**Formation energy and mean nearest-neighbour distance for a set of crystals that contain germanium**

The table lists formation energy and mean nearest-neighbour distance for 16 crystals that contain germanium. All values were calculated with MACE-MPA-0 in MACE 0.3.16.

```
crystal         structure  formation energy (eV/atom)  mean nearest-neighbour distance (Å)
ZrHf2GeO8              P2                       -3.13                                1.995
Hf3Si4GeO16            P1                       -2.99                                1.707
SiGeO4               P2/c                       -2.24                                1.801
Cd2SiGeO6             R-3                       -1.73                                1.926
GeSnO2               R-3m                       -0.85                                2.442
Si4GeSnN8              Pm                       -0.71                                1.766
CoPt3SiGe3             Pm                       -0.48                                2.427
Ge2SiN4                Pm                       -0.46                                1.795
Ti3PdSi2Ge2            Pm                       -0.41                                2.548
GaAuGeTeSe3            P1                       -0.29                                2.485
MoSiGe             Pmn2_1                       -0.27                                2.561
Ge5Se2S3             Imm2                       -0.21                                2.611
VGe3S8               Immm                       -0.18                                2.348
NiIrGe               Amm2                       -0.16                                2.380
GaRu3Ge2           P6/mmm                       -0.07                                2.554
PtSiGe       half-Heusler                       -0.03                                2.554
```

For the formation energy, ZrHf2GeO8 marks the low end of the table and PtSiGe the high end. Crystals with a higher formation energy mostly have a larger mean nearest-neighbour distance as well. One exception involves Si4GeSnN8 and ZrHf2GeO8. Of the two, Si4GeSnN8 has the higher formation energy, -0.71 eV/atom to -3.13 eV/atom. Its mean nearest-neighbour distance, at 1.766 Å, is smaller than the 1.995 Å of ZrHf2GeO8. VGe3S8 likewise runs against the tendency when compared with Ti3PdSi2Ge2. The formation energy of VGe3S8 is -0.18 eV/atom, which is higher than the -0.41 eV/atom of Ti3PdSi2Ge2. Its mean nearest-neighbour distance, however, is 2.348 Å and thus smaller than 2.548 Å. Averaged over the 5 crystals that contain oxygen, the formation energy is -2.19 eV/atom. The remaining crystals give -0.30 eV/atom.